# Computed distance to the site's neighbours and change in volume per atom for point defects in crystals that contain gallium

For 12 point defects in crystals that contain gallium we calculated the distance to the site's neighbours and change in volume per atom with PBE, using VASP. The results are collected in the table below.

```
crystal     crystal structure                                                                defect  mean distance to neighbours (Å)  change in volume (%)
GaIn3Sb4                   Cm                                                                 25% S                           2.6534                 −4.23
Ga2AsN                   P3m1                                             P-doped, cell of 32 atoms                           2.3123                 −1.01
AlGa2N3                  P3m1                                                               5.56% C                           1.9676                  0.59
GaInSb2                  P3m1                                            Sn-doped, cell of 36 atoms                           2.8798                  0.63
GaN                  wurtzite  Cd-doped, +4.5% biaxial strain in the (0001) plane, cell of 36 atoms                           2.2449                  0.70
Al5GaN6                    Cm                                             O-doped, cell of 36 atoms                           1.9808                  1.29
AlGa5Sb5As                 Cm                                                              6.67% Sn                           2.8154                  1.84
Nb4GaSe8                F-43m                                                              12.5% Te                           2.7295                  1.91
Al2GaBAs4                  Pm                                            Si-doped, cell of 32 atoms                           2.4789                  2.67
Ga2PN                    P3m1                         25% S, −2% biaxial strain in the (0001) plane                           2.3968                  2.93
AlGaInN3                 P3m1                                            Cd-doped, cell of 24 atoms                           2.2324                  3.47
GaInN2                    R3m                                                                 25% O                           2.0897                  4.27
```

For the crystals in the table, the distance to the site's neighbours and the change in volume per atom appear to be unrelated. The 7 crystals that contain nitrogen have a mean distance to the site's neighbours of 2.1749 Å, compared with 2.7114 Å for the remainder.